**Crystals of space group P6/mmm: density of states near the Fermi level, lattice parameter a and density**

The density of states near the Fermi level, lattice parameter a and density of 6 crystals of space group P6/mmm were computed with revPBE in SIESTA 5.4.2. The table collects the results.

| crystal | DOS within 0.2 eV of the Fermi level (states/eV per atom) | a (Å) | density (g/cm³) |
|---|---|---|---|
| YAl2Ru3 | 1.244 | 5.5086 | 7.11 |
| HfAl2Co3 | 0.895 | 5.0665 | 8.13 |
| HfCo3P2 | 0.834 | 5.0202 | 9.15 |
| HfCo3C2 | 0.687 | 4.8547 | 10.47 |
| LaGa2 | 0.528 | 4.3826 | 6.19 |
| CaGa2 | 0.466 | 4.3748 | 4.11 |

YAl2Ru3 has the highest density of states near the Fermi level, at 1.244 states/eV per atom, and CaGa2 the lowest, at 0.466 states/eV per atom. The lattice parameter a and the density of states near the Fermi level put the crystals in the same order throughout.

Measured volumes are usually slightly smaller than those from revPBE, so the calculated densities are slightly too low.